# Sheets that contain tin: effective hole mass, band gap and effective electron mass

6 sheets that contain tin are listed below with their effective hole mass, band gap and effective electron mass. All values were calculated with PBEsol in Quantum ESPRESSO.

```json
[
  {"crystal": "Sn4SeS7", "hole mass (mₑ)": 0.471, "band gap (eV)": 1.326, "electron mass (mₑ)": 0.35},
  {"crystal": "SnSe2", "hole mass (mₑ)": 0.340, "band gap (eV)": 0.721, "electron mass (mₑ)": 0.31},
  {"crystal": "GeSn2Se3S3", "hole mass (mₑ)": 0.331, "band gap (eV)": 0.610, "electron mass (mₑ)": 0.30},
  {"crystal": "GeSnBi4Te8", "hole mass (mₑ)": 0.565, "band gap (eV)": 0.600, "electron mass (mₑ)": 0.10},
  {"crystal": "HfSn2Se3S3", "hole mass (mₑ)": 0.209, "band gap (eV)": 0.372, "electron mass (mₑ)": 0.34},
  {"crystal": "ZrSn2Se3S3", "hole mass (mₑ)": 0.198, "band gap (eV)": 0.322, "electron mass (mₑ)": 0.38}
]
```

Range of the band gap: from 0.322 eV for ZrSn2Se3S3 to 1.326 eV for Sn4SeS7. A larger effective hole mass mostly goes with a larger band gap in this table. GeSnBi4Te8 has a larger effective hole mass than SnSe2 (0.565 mₑ against 0.340 mₑ). Its band gap is nevertheless smaller: 0.600 eV against 0.721 eV.